## Calculated electron affinity, band gap and ionisation energy of films that contain arsenic

This table holds calculated electron affinity, band gap and ionisation energy for 9 films that contain arsenic. The method was PBE, run in SIESTA. The geometries were not relaxed in these runs. They had been relaxed with r2SCAN before.

```
crystal            crystal structure    film  electron affinity (eV)  band gap (eV)  ionisation energy (eV)
Al4GaSb4As(010)                   Cm   6.5 Å                   4.644          0.186                   4.830
GaInBiAs(11-20)                  R3m  11.0 Å                   3.850          0.408                   4.258
IrAs2(010)                    P2_1/c   6.1 Å                   4.491          0.496                   4.987
AlGaIn4As6(010)                   Cm  18.9 Å                   4.110          0.631                   4.741
In3AsP2(100)                    Imm2   6.3 Å                   4.341          0.653                   4.993
AlIn2SbAs2(010)                 Imm2   8.6 Å                   3.735          0.815                   4.551
AlAs(110)                zinc blende  18.1 Å                   4.196          1.012                   5.208
AlGa2Sb2As(11-20)               P3m1   4.2 Å                   3.438          1.495                   4.933
Al2AsP(110)                   Pmn2_1   6.8 Å                   3.638          1.788                   5.427
```

- For Al4GaSb4As(010), the electron affinity is 4.644 eV. No other crystal here reaches that. At the other end stands AlGa2Sb2As(11-20), with 3.438 eV.
- Crystals with a larger band gap mostly have a smaller electron affinity.
- Check In3AsP2(100) and GaInBiAs(11-20) for yourself. In3AsP2(100) has the larger band gap (0.653 eV, against 0.408 eV for GaInBiAs(11-20)), yet its electron affinity (4.341 eV) is larger than that of GaInBiAs(11-20) (3.850 eV).